**Surface energy, ionisation energy and minimum direct gap in films that contain lanthanum**

Calculations with PBEsol in VASP give the surface energy, ionisation energy and minimum direct gap shown here. The set holds 8 films that contain lanthanum.

| crystal | crystal structure | film | surface energy (J/m²) | ionisation energy (eV) | minimum direct gap (eV) |
|---|---|---|---|---|---|
| LaClO(100) | P4/nmm | 4.1 Å | 0.51 | 6.969 | 4.77 |
| LaTaO4(110) | C2/m | 7.7 Å | 0.46 | 6.204 | 4.28 |
| KLaC2O6(010) | Cm | 5.2 Å | 0.33 | 6.269 | 4.19 |
| LaScO3(10-10) | P6_3/mmc | 9.7 Å | 0.73 | 5.356 | 3.15 |
| LaAlH6(11-20) | R-3m | 6.4 Å | 0.54 | 5.301 | 2.64 |
| NaLaTe2(10-10) | R-3m | 7.9 Å | 0.69 | 5.254 | 1.60 |
| LaNiBi(110) | half-Heusler | 4.7 Å | 0.91 | 3.282 | 0.59 |
| LaZnSbO(100) | P4/nmm | 4.2 Å | 0.68 | 3.571 | 0.55 |

In most cases, the ionisation energy is lower when the surface energy is higher. This is a tendency, not a law. Not every crystal fits. LaScO3(10-10) has a higher surface energy than LaZnSbO(100) (0.73 J/m² against 0.68 J/m²), but a higher ionisation energy (5.356 eV against 3.571 eV). Split the table in two. The 5 crystals that contain oxygen average 0.54 J/m² in surface energy, the others 0.71 J/m².